# Exercise: Young's modulus and maximum zone-centre phonon frequency without LO shift across crystals of four elements

Consider 17 crystals of four elements. For each of them, Young's modulus and maximum zone-centre phonon frequency without LO shift were calculated with PBE, using ABINIT, and the results are collected in the table.

\begin{tabular}{lrrr}
\hline
crystal & structure & Young's modulus (GPa) & max. phonon at Γ, no LO shift (cm⁻¹) \\
\hline
HfTiPb2O6 & Fm-3m & 191.2 & 796.8 \\
ScAl2InN4 & P3m1 & 184.7 & 771.5 \\
NaTi2BiO6 & P4mm & 55.9 & 771.1 \\
Mg4SiSnO8 & F-43m & 199.5 & 758.9 \\
ScAl2GaN4 & Pm & 211.8 & 697.9 \\
CaSc2CO2 & I4/mmm & 125.4 & 667.8 \\
YSc2InN4 & P2/m & 283.8 & 595.8 \\
Al3BAs2P2 & Pmm2 & 126.8 & 590.9 \\
YScInN3 & P3m1 & 239.3 & 573.2 \\
Li6BrClO2 & P4/mmm & 89.1 & 547.1 \\
AlGaInP3 & P3m1 & 104.0 & 421.9 \\
AlGaSbP & P3m1 & 90.8 & 364.9 \\
MgZn2SeS2 & P3m1 & 67.0 & 344.2 \\
AlGaSbAs & P3m1 & 83.6 & 311.3 \\
ScSnSe2I & I-4m2 & 31.7 & 237.9 \\
CsKICl & R3m & 14.2 & 110.0 \\
CsRbICl & P4mm & 10.9 & 88.9 \\
\hline
\end{tabular}

If the rows are compared pairwise, the one with the higher Young's modulus usually also has the higher maximum zone-centre phonon frequency without LO shift. YScInN3 runs against this trend. Its Young's modulus is higher than that of NaTi2BiO6 (239.3 GPa against 55.9 GPa), yet its maximum zone-centre phonon frequency without LO shift is lower (573.2 cm⁻¹ against 771.1 cm⁻¹).

The 3 crystals that contain iodine have a mean maximum zone-centre phonon frequency without LO shift of 145.6 cm⁻¹. The others average 586.7 cm⁻¹. Of all entries, HfTiPb2O6 shows the highest maximum zone-centre phonon frequency without LO shift (796.8 cm⁻¹), while CsRbICl shows the lowest (88.9 cm⁻¹).

Not all of the crystals here need be makeable, and calculations of this kind cannot settle that. Some exist only on paper.